## Table of volume per atom and density for crystals of two elements

Here are 13 crystals of two elements with their volume per atom and density, calculated with RPBE+D3(BJ) using GPAW 26.7.0. Unlike the other columns, the mean atomic mass is simply worked out from the formula.

\begin{tabular}{lrrr}
\hline
crystal & volume per atom (Å³) & density (g/cm³) & mean atomic mass (u) \\
\hline
BN (zinc blende) & 5.71 & 3.6 & 12 \\
MgB2 (P6/mmm) & 8.44 & 3.0 & 15 \\
ScF3 (ReO3 type) & 16.43 & 2.6 & 25 \\
TiC (rock salt) & 8.92 & 5.6 & 30 \\
NbB2 (P6/mmm) & 8.16 & 7.8 & 38 \\
NiSi2 (fluorite) & 11.81 & 5.4 & 38 \\
ZnS (wurtzite) & 18.24 & 4.4 & 49 \\
SnO2 (Pmmm) & 20.69 & 4.0 & 50 \\
MoP (WC type) & 12.48 & 8.4 & 63 \\
CdS (wurtzite) & 23.23 & 5.2 & 72 \\
CdSe (wurtzite) & 26.13 & 6.1 & 96 \\
TaN (NiAs type) & 9.79 & 16.5 & 97 \\
HgSe (zinc blende) & 27.01 & 8.6 & 140 \\
\hline
\end{tabular}

Looking at density, TaN comes out highest at 16.5 g/cm³ and ScF3 lowest at 2.6 g/cm³. Where the density is higher, the mean atomic mass tends to be higher too. Compare TiC with SnO2. The density of TiC is higher (5.6 g/cm³ against 4.0 g/cm³), and still its mean atomic mass of 30 u is lower than that of SnO2, which is 50 u. Because density is mean atomic mass over volume per atom, the larger volume per atom of SnO2 (20.69 Å³, against 8.92 Å³ for TiC) outweighs its heavier atoms. That is why SnO2 is the less dense one. NbB2 and CdS are another exception: NbB2 has the higher density (7.8 g/cm³ against 5.2 g/cm³), yet its mean atomic mass is lower than that of CdS (38 u against 72 u). CdS has the heavier atoms, yet it is less dense than NbB2. The reason is that its atoms take up more room, 23.23 Å³ per atom against 8.16 Å³, and density is mean atomic mass divided by volume per atom.